For 17 crystals of four elements, the band gap on the k-point mesh and volume per atom were calculated with PBE+U using VASP 6.6.1, and the results are collected in the table below. Gaps under 0.1 eV are given as zero.

\begin{tabular}{lrrr}
\hline
crystal & structure & gap on the k-point mesh (eV) & volume per atom (Å³) \\
\hline
Li3Co4SnO8 & C2/m & 0.6 & 9.75 \\
V4Fe3AgO12 & R-3 & 0.6 & 10.49 \\
TiVCuO4 & C2/m & 0.4 & 11.15 \\
NaLuCo6O8 & R-3 & 1.0 & 11.26 \\
Cr3NiP4O16 & Pm & 0.0 & 11.34 \\
V2CoP2O10 & P2\_1/c & 1.6 & 11.79 \\
CdCo2GeO5 & P4/nmm & 1.4 & 12.34 \\
TaFePb2O6 & Fm-3m & 2.5 & 13.14 \\
CaMgCoF6 & P-31c & 3.6 & 13.22 \\
Sr4VCoO8 & Pmmn & 0.0 & 13.61 \\
MnCuHgO4 & Cmcm & 0.0 & 13.71 \\
Sr2GdRuO6 & P2\_1/c & 0.5 & 14.28 \\
KLa2VO6 & C2/m & 2.6 & 15.44 \\
RbMnGeO4 & Pna2\_1 & 1.4 & 16.42 \\
BaSrCoF6 & Aea2 & 3.3 & 16.97 \\
CsK3Cr2F12 & P-4m2 & 1.9 & 17.87 \\
PrEuGa7Co & P4mm & 0.0 & 19.89 \\
\hline
\end{tabular}

There is no obvious connection between the band gap on the k-point mesh and the volume per atom of these crystals. At 19.89 Å³, the volume per atom of PrEuGa7Co is the largest in the set. At the other end, Li3Co4SnO8 has a volume per atom of 9.75 Å³.